### Table: change in volume per atom, density of states near the Fermi level and substitution energy of point defects in crystals that contain selenium

Below: change in volume per atom, density of states near the Fermi level and substitution energy for 8 point defects in crystals that contain selenium, as calculated with r2SCAN in VASP.

```
crystal     crystal structure                      defect  change in volume (%)  DOS within 0.4 eV of the Fermi level (states/eV per atom)  substitution energy (eV)
PdPtTe2Se2                 Pm   I-doped, cell of 24 atoms                   1.5                                                      0.337                      0.39
PdSe2                    Pa-3  Te-doped, cell of 24 atoms                   1.5                                                      0.549                      0.05
Nb4VSe8              P6_3/mmc   I-doped, cell of 26 atoms                   1.3                                                      0.301                      0.66
Pd3Se4               I4_1/amd  Te-doped, cell of 28 atoms                   1.3                                                      0.498                      0.06
CuRh2Se4               spinel  Pt-doped, cell of 28 atoms                   0.7                                                      0.419                      0.14
Zr2As3Se                 P4mm  Cl-doped, cell of 24 atoms                   0.0                                                      0.247                      0.38
In2TeSe                  R-3m   S-doped, cell of 28 atoms                  -0.7                                                      0.460                      0.12
Rh3Pb2Se2                R-3m  Mn-doped, cell of 28 atoms                  -1.5                                                      0.381                      0.02
```

A higher density of states near the Fermi level tended to go with a lower substitution energy in this table. One case ran the other way: Te-doped Pd3Se4, with the higher density of states near the Fermi level (0.498 states/eV per atom against 0.381 states/eV per atom for Mn-doped Rh3Pb2Se2), had a substitution energy of 0.06 eV, higher than the 0.02 eV of Mn-doped Rh3Pb2Se2. All defects were treated as neutral, and the energies refer to atoms exchanged with the pure elements.